**Table of surface energy, work function and density of states near the Fermi level for films that contain niobium**

Below are the surface energy, work function and density of states near the Fermi level of 10 films that contain niobium. The values come from r2SCAN calculations done in VASP 6.6.1, not from measurement.

| crystal | crystal structure | film | surface energy (J/m²) | work function (eV) | DOS within 0.2 eV of the Fermi level (states/eV per atom) |
|---|---|---|---|---|---|
| NbW3(010) | Cmmm | 6.8 Å | 3.340 | 4.793 | 0.95 |
| NbMo2(10-10) | P-3m1 | 7.7 Å | 3.061 | 4.006 | 0.78 |
| Nb2Mo3(100) | C2/m | 12.9 Å | 2.821 | 3.621 | 0.65 |
| TiNbGe4(110) | F222 | 8.6 Å | 1.832 | 4.077 | 0.65 |
| Ta2NbSi6(001) | C222 | 13.1 Å | 2.548 | 4.192 | 0.61 |
| NbWSi4(100) | Cmmm | 9.1 Å | 2.246 | 4.144 | 0.49 |
| HfNb2MoC4(010) | C2/m | 7.9 Å | 3.130 | 3.688 | 0.49 |
| NbP(11-20) | WC type | 8.2 Å | 2.456 | 3.999 | 0.46 |
| Nb3S4(0001) | P6_3/m | 5.0 Å | 1.094 | 4.277 | 0.38 |
| TiTaNb2C4(110) | P4mm | 4.4 Å | 1.782 | 3.342 | 0.36 |

The density of states near the Fermi level and the surface energy broadly follow each other in this table: where one is higher, the other is mostly higher. Compare TiNbGe4(110) and HfNb2MoC4(010): TiNbGe4(110) has a higher density of states near the Fermi level, 0.65 states/eV per atom against 0.49 states/eV per atom, and still its surface energy of 1.832 J/m² is lower than the 3.130 J/m² of HfNb2MoC4(010). NbW3(010) has the highest density of states near the Fermi level in the table, 0.95 states/eV per atom, and TiTaNb2C4(110) the lowest, 0.36 states/eV per atom.